# Table of calculated Grüneisen parameter, linear thermal expansion coefficient at 300 K and density for crystals that contain platinum

Listed below are 6 crystals that contain platinum together with their Grüneisen parameter, linear thermal expansion coefficient at 300 K and density. Each value is the result of a PBEsol calculation performed in VASP.

```
crystal          Grüneisen parameter at 300 K  linear thermal expansion at 300 K (×10⁻⁶/K)  density (g/cm³)
Al3Pt5 (Cmmm)                            2.57                                         10.2             15.2
Li2InPt (F-43m)                          1.55                                         15.3              8.6
CuPt (P4/mmm)                            2.25                                         10.2             16.2
NbPt2 (Immm)                             2.38                                          7.5             17.2
PtP2 (Pa-3)                              1.31                                          4.9              9.2
V3Pt (Pm-3n)                             1.70                                          6.9             10.8
```

As a rule, the crystals whose Grüneisen parameter is larger are also those whose density is higher. The tendency is not without exceptions. One departure from the trend concerns Al3Pt5 and CuPt. With a Grüneisen parameter of 2.57, Al3Pt5 lies above CuPt at 2.25, but its density, 15.2 g/cm³, is lower than that of CuPt, 16.2 g/cm³. The highest density in the table belongs to NbPt2 (17.2 g/cm³), the lowest to Li2InPt (8.6 g/cm³).